# Results for crystals of four elements: degree of spin polarisation near the Fermi level and density of states near the Fermi level

Calculations with PBEsol in GPAW 26.7.0 provided the degree of spin polarisation near the Fermi level and density of states near the Fermi level of 12 crystals of four elements, which are listed in the table below. The crystal structures used in these calculations had previously been relaxed with PBE.

```
crystal             degree of spin polarisation (%)  DOS within 0.2 eV of the Fermi level (states/eV per atom)
Ta2Cr3CN4 (P3m1)                              15.74                                                       0.53
Ca2FeMoBi4 (P-4m2)                            18.55                                                       0.69
CoRuSiGe (Pm)                                 19.94                                                       0.61
Sr2MgReO6 (Fm-3m)                             44.64                                                       0.42
Ba2RuSnO6 (P4/mmm)                            50.46                                                       0.35
MnNiPI (P3m1)                                 53.16                                                       0.53
MnFePdPt (Pmmm)                               55.38                                                       1.06
TaFePb2O6 (Pmm2)                              56.43                                                       0.24
Li2Cu2MoS4 (I-42m)                            65.63                                                       0.42
Rb2MnAuCl6 (P-3m1)                            68.76                                                       0.49
Fe2Co2NiPd3 (P2/m)                            68.93                                                       0.92
CrCu2SnS4 (I-42m)                             72.51                                                       0.39
```

The density of states near the Fermi level ranges from 0.24 states/eV per atom for TaFePb2O6 to 1.06 states/eV per atom for MnFePdPt. The degree of spin polarisation near the Fermi level and the density of states near the Fermi level show no clear relation in this table. The density of states near the Fermi level of MnFePdPt is 1.06 states/eV per atom and that of TaFePb2O6 is 0.24 states/eV per atom, a clear difference, even though their degree of spin polarisation near the Fermi level is nearly equal at 55.38 % and 56.43 %.